# C-axis product of resistivity and mean free path and density of states near the Fermi level of crystals of space group R3m

The table below lists 8 crystals of space group R3m with their c-axis product of resistivity and mean free path and density of states near the Fermi level, all calculated with r2SCAN in VASP.

| crystal | c-axis product of resistivity and mean free path (×10⁻¹⁶ Ω m²) | DOS within 0.2 eV of the Fermi level (states/eV per atom) |
|---|---|---|
| VWCN | 30.852 | 0.424 |
| Hf2CN | 15.281 | 0.299 |
| TaWMoC2 | 14.499 | 0.502 |
| Hf2PC | 13.758 | 0.460 |
| TiMoC | 12.883 | 0.683 |
| ZrNbC | 8.806 | 0.632 |
| TaMoC2 | 8.624 | 0.601 |
| HfNbC | 8.396 | 0.617 |

- The extremes of the density of states near the Fermi level are TiMoC at 0.683 states/eV per atom and Hf2CN at 0.299 states/eV per atom.
- There is a tendency for the density of states near the Fermi level to be lower where the c-axis product of resistivity and mean free path is larger.
- TiMoC has a larger c-axis product of resistivity and mean free path than TaMoC2 (12.883 ×10⁻¹⁶ Ω m² vs. 8.624 ×10⁻¹⁶ Ω m²), yet the density of states near the Fermi level of TiMoC is higher: 0.683 states/eV per atom vs. 0.601 states/eV per atom.
- Split the table into the 3 crystals that contain hafnium and the others: the mean density of states near the Fermi level is 0.459 states/eV per atom for the first group and 0.568 states/eV per atom for the second.